The table lists 8 crystals that contain aluminium with their volume per atom and basal-plane Drude plasma energy, calculated with LDA in VASP.

<table>
<tr><th>crystal</th><th>volume per atom (Å³)</th><th>basal-plane Drude plasma energy (eV)</th></tr>
<tr><td>Al2CoRu (P4/mmm)</td><td>12.0</td><td>5.415</td></tr>
<tr><td>TiAl2Ag (P3m1)</td><td>15.8</td><td>4.051</td></tr>
<tr><td>Al2Ni (P-3m1)</td><td>13.2</td><td>6.422</td></tr>
<tr><td>AlNiCu (P3m1)</td><td>11.7</td><td>5.502</td></tr>
<tr><td>TiAl2Ni (P4/mmm)</td><td>13.3</td><td>4.361</td></tr>
<tr><td>TiAl (P4/mmm)</td><td>15.4</td><td>5.179</td></tr>
<tr><td>TiAl2Rh (P3m1)</td><td>14.8</td><td>4.023</td></tr>
<tr><td>AlCu (R-3m)</td><td>13.0</td><td>8.930</td></tr>
</table>

The basal-plane Drude plasma energy ranges from 4.023 eV for TiAl2Rh to 8.930 eV for AlCu. Comparing any two crystals, the one with the higher basal-plane Drude plasma energy usually has the smaller volume per atom. The tendency does not hold for Al2Ni and Al2CoRu. Although Al2Ni has the higher basal-plane Drude plasma energy, 6.422 eV compared with 5.415 eV, its volume per atom of 13.2 Å³ is larger than the 12.0 Å³ of Al2CoRu. The 4 crystals that contain titanium have a mean basal-plane Drude plasma energy of 4.404 eV, the others one of 6.567 eV.